**Computed elastic constant C11, maximum zone-centre phonon frequency without LO shift, elastic constant C33 and transverse speed of sound across crystals of space group P4/mmm**

This table summarizes elastic constant C11, maximum zone-centre phonon frequency without LO shift, elastic constant C33 and transverse speed of sound of 11 crystals of space group P4/mmm, as computed at the PBEsol level with the unnamed plane-wave code.

```
crystal    C11 (GPa)  max. phonon at Γ, no LO shift (cm⁻¹)  C33 (GPa)  transverse speed of sound (km/s)
TiNbAl6          230                                356.83      256.7                             5.056
NiPdSn4          129                                174.87      130.8                             1.748
Al4CuIr5         402                                451.24      388.0                             3.015
Y3Zn2Ag          100                                150.95      100.7                             2.305
Ti2AlW           254                                315.37      218.9                             3.139
NbAlRh2          395                                340.69      346.7                             3.462
InCuAu2          168                                162.45      160.1                             1.351
MgZn2Cu          106                                234.66       80.8                             2.329
SrZrAl2O6        378                                830.26      378.8                             5.088
TiGa2Ag          179                                251.91      176.9                             2.672
Ti5Ni3           219                                303.48      175.2                             2.809
```

Elastic constants C11 range from 100 GPa for Y3Zn2Ag to 402 GPa for Al4CuIr5. In general, elastic constant C11 and elastic constant C33 rise together in this set. An exception is Ti2AlW, whose elastic constant C11 of 254 GPa exceeds that of TiNbAl6 (230 GPa), yet whose elastic constant C33 (218.9 GPa) is lower than that of TiNbAl6 (256.7 GPa). Among the 5 crystals that contain aluminium, the mean elastic constant C11 is 332 GPa. For all others it is 150 GPa.